### Crystals that contain boron and their calculated degree of spin polarisation near the Fermi level and net spin moment per atom

Calculations with PBEsol in Quantum ESPRESSO 7.5 yielded the degree of spin polarisation near the Fermi level and net spin moment per atom of 7 crystals that contain boron, which are listed below. The structures entering these calculations had been optimized with PBE. Unlike the other columns, the mean atomic mass is determined by the formula alone and is not a result of the calculations.

```
crystal,structure,mean atomic mass (u),degree of spin polarisation (%),net moment per atom (μB)
RuBC,P-6m2,41.30,2,0.211
FeBC,P6_3mc,26.22,25,0.878
MnBC,P-6m2,25.92,41,1.179
FeB,Cmcm,33.33,43,0.704
CoNiB,Ima2,42.81,46,0.272
FeCoB2,P2_1/m,34.10,68,0.267
CoBC,P-6m2,27.25,88,0.551
```

Of all entries, MnBC shows the largest net spin moment per atom, 1.179 μB, and RuBC the smallest, 0.211 μB. The data indicate an inverse tendency: where the net spin moment per atom is larger, the mean atomic mass is mostly lower. An exception is FeB: its net spin moment per atom (0.704 μB) is larger than that of CoBC (0.551 μB), yet its mean atomic mass (33.33 u) is higher than that of CoBC (27.25 u).